Ionisation energy and band gap calculated for films with (001) faces

The table below lists the ionisation energy and band gap of 16 films with (001) faces. All values were calculated with HSE06 in VASP 6.6.1. Structural relaxation was done in advance with PBE, and these calculations start from the relaxed structures.

| crystal | crystal structure | film | ionisation energy (eV) | band gap (eV) |
|---|---|---|---|---|
| Na2InCuP2(001) | P-4m2 | 21.3 Å | 2.585 | 0.8 |
| SrO(001) | rock salt | 15.6 Å | 4.546 | 3.4 |
| PbTe(001) | rock salt | 16.4 Å | 4.971 | 1.3 |
| GaN(001) | rock salt | 10.7 Å | 5.303 | 0.9 |
| NaBiO2(001) | C2/c | 4.8 Å | 5.585 | 3.5 |
| Si(001) | C2/m | 4.7 Å, H-capped | 5.745 | 2.7 |
| TlI(001) | rock salt | 14.2 Å | 5.862 | 3.2 |
| CsGaS2(001) | C2/c | 8.3 Å | 5.939 | 3.6 |
| CdSbS2Cl(001) | Pnma | 12.8 Å | 5.982 | 1.6 |
| Ge(001) | P4_32_12 | 3.6 Å, H-capped | 6.265 | 3.6 |
| Li2HIO(001) | Pnma | 6.6 Å | 6.732 | 4.9 |
| HfTiO4(001) | P2/c | 5.1 Å | 7.144 | 4.5 |
| MgTi2O5(001) | Cmcm | 10.1 Å | 7.214 | 3.9 |
| SiGeO4(001) | P2_1/c | 9.4 Å | 8.490 | 4.4 |
| GeSnO4(001) | P2/c | 7.6 Å | 8.568 | 2.3 |
| ZnWO4(001) | P2/c | 7.5 Å | 8.723 | 4.2 |

In most cases, a higher ionisation energy goes together with a larger band gap. Compare GeSnO4(001) and CsGaS2(001): the ionisation energy is higher for GeSnO4(001) (8.568 eV as opposed to 5.939 eV), yet the band gap of GeSnO4(001) is smaller, at 2.3 eV against 3.6 eV.

Taking the 8 crystals that contain oxygen as one group, their mean band gap is 3.9 eV. The remaining crystals have a mean of 2.2 eV. Two crystals with nearly equal ionisation energy are GeSnO4(001) (8.568 eV) and ZnWO4(001) (8.723 eV). Their band gap still differs clearly: 2.3 eV for GeSnO4(001), 4.2 eV for ZnWO4(001).